This table collects 16 selenium vacancies in crystals that contain selenium together with their defect formation energy, maximum shift of a host atom and outward shift of the neighbours. The values come from calculations with r2SCAN+D3(BJ), run in VASP.

| crystal | crystal structure | defect | defect formation energy (eV) | max. shift of a host atom (Å) | mean outward shift of neighbours (Å) |
|---|---|---|---|---|---|
| HfTiTe2Se2 | P3m1 | Se vacancy (next to 3 Hf), cell of 23 atoms | 4.30 | 0.03 | 0.0 |
| Mo2TeSeS2 | P3m1 | Se vacancy, cell of 23 atoms | 3.24 | 0.04 | 0.0 |
| Hf3SeS5 | P3m1 | Se vacancy, cell of 35 atoms | 4.07 | 0.05 | 0.0 |
| TaWSe3S | P3m1 | Se vacancy (site 2 of 3), cell of 23 atoms | 3.68 | 0.06 | -0.1 |
| NbMoSe2S2 | P3m1 | Se vacancy (next to 3 Mo), cell of 23 atoms | 3.36 | 0.06 | 0.0 |
| TaWSe2S2 | P-6m2 | Se vacancy, cell of 23 atoms | 3.37 | 0.09 | -0.1 |
| W2Se3S | P3m1 | Se vacancy (site 1 of 3), cell of 23 atoms | 3.14 | 0.09 | -0.1 |
| W3MoSe5S3 | P3m1 | Se vacancy (site 5 of 5), cell of 35 atoms | 2.98 | 0.10 | -0.1 |
| WSeS | Pm | Se vacancy (site 4 of 4), cell of 23 atoms | 2.92 | 0.10 | -0.1 |
| GeSnSe4 | P-3m1 | Se vacancy (next to 3 Ge), cell of 23 atoms | 0.99 | 0.14 | 0.1 |
| In2TeSe | P3m1 | Se vacancy (site 1 of 2), cell of 31 atoms | 3.01 | 0.24 | -0.2 |
| In4Se3S | P3m1 | Se vacancy (site 1 of 3), cell of 31 atoms | 2.65 | 0.26 | -0.3 |
| ZrTeSe | P3m1 | Se vacancy, cell of 26 atoms | 3.76 | 0.35 | 0.4 |
| PtSn3Se8 | P2/m | Se vacancy (site 3 of 4), cell of 23 atoms | 1.70 | 0.56 | 0.0 |
| NbSe2 | P-6m2 | Se vacancy (site 3 of 4), cell of 35 atoms | 2.49 | 0.67 | 0.3 |
| PtSnSe2S2 | P3m1 | Se vacancy (next to 3 Sn), cell of 23 atoms | 1.54 | 1.26 | -0.1 |

The largest maximum shift of a host atom belongs to the Se vacancy in PtSnSe2S2 (1.26 Å), and the smallest to the Se vacancy in HfTiTe2Se2 (0.03 Å). As a general tendency, the defect formation energy is lower where the maximum shift of a host atom is larger. Here is one case that does not fit: the maximum shift of a host atom is 0.35 Å for the Se vacancy in ZrTeSe and 0.09 Å for the Se vacancy in W2Se3S, while the defect formation energy is 3.76 eV for the Se vacancy in ZrTeSe and 3.14 eV for the Se vacancy in W2Se3S, so the Se vacancy in ZrTeSe has the higher defect formation energy of the two. We find the same kind of exception for the Se vacancy in NbSe2 and the Se vacancy in GeSnSe4. With 0.67 Å, the Se vacancy in NbSe2 has the larger maximum shift of a host atom, while the Se vacancy in GeSnSe4 has 0.14 Å. The defect formation energy of the Se vacancy in NbSe2, however, is higher: 2.49 eV against 0.99 eV for the Se vacancy in GeSnSe4. A quick note on the defects: they are neutral, and the energies refer to atoms exchanged with the pure elements.